Using VASP 6.6.1 with PBE, we computed the density and lattice parameter a of 8 crystals of the ReO3 type. The table summarizes the results. Mean atomic masses come from the chemical formulas, not from the calculations.

\begin{tabular}{lrrr}
\hline
crystal & density (g/cm³) & a (Å) & mean atomic mass (u) \\
\hline
Mo3Si & 5.6 & 4.547 & 78.98 \\
LiSb3 & 4.9 & 5.009 & 93.06 \\
HfGe3 & 4.7 & 5.202 & 99.09 \\
ZrBr3 & 3.6 & 5.340 & 82.73 \\
Si3Cl & 1.7 & 4.884 & 29.93 \\
MoP3 & 3.0 & 4.697 & 47.22 \\
Sm3Ta & 5.8 & 5.669 & 158.01 \\
TeSe3 & 3.9 & 5.375 & 91.13 \\
\hline
\end{tabular}

Of all entries, Sm3Ta has the highest density, at 5.8 g/cm³, and Si3Cl the lowest, at 1.7 g/cm³. Crystals with a higher mean atomic mass tend to have a higher density as well. Despite a mean atomic mass of 99.09 u, higher than the 78.98 u of Mo3Si, HfGe3 has a density of 4.7 g/cm³, which is lower than the 5.6 g/cm³ of Mo3Si. The volume per atom of HfGe3, 35.16 Å³, exceeds that of Mo3Si, 23.50 Å³. This is why HfGe3 is the less dense crystal, even with heavier atoms.

With PBE, volumes usually come out slightly too large, and densities correspondingly slightly too low.